For 15 crystals that contain oxygen, the maximum atomic spin moments were calculated with vdW-DF-cx in SIESTA 5.4.2. The results are given below. Before the present calculations, each structure was relaxed with PBEsol. The mean atomic mass is not a calculated result but follows directly from the formula.

| crystal | structure | max. spin moment of an atom (μB) | mean atomic mass (u) |
|---|---|---|---|
| Li2Mn3CoO8 | R3m | 2.617 | 26.1 |
| Li2Mn3CuO8 | R3m | 2.594 | 26.4 |
| TiV3O6 | R3 | 1.490 | 29.7 |
| TiMn3O6 | R3 | 4.148 | 30.9 |
| Fe2O3 | R-3c | 0.934 | 31.9 |
| HfTiV2O8 | C222 | 0.927 | 38.0 |
| Ga2CuO4 | spinel | 0.545 | 38.1 |
| HfTiNb2O8 | C222 | 0.501 | 45.0 |
| SrCaFeBiO6 | F-43m | 2.424 | 48.9 |
| Hf2TiNbO8 | P2 | 0.407 | 52.1 |
| KLaHfRuO6 | F-43m | 1.218 | 55.4 |
| HfTiTa2O8 | C222 | 0.872 | 59.7 |
| MnFeBi2O6 | R3 | 3.512 | 62.5 |
| Ba2FePbO6 | Fm-3m | 2.636 | 63.4 |
| Ru2SnPb3O9 | P4/mmm | 1.179 | 72.4 |

In this set, the maximum atomic spin moment does not follow the mean atomic mass in any clear way. At 4.148 μB, the maximum atomic spin moment of TiMn3O6 is the largest in the set. The maximum atomic spin moment of Hf2TiNbO8, 0.407 μB, is the smallest.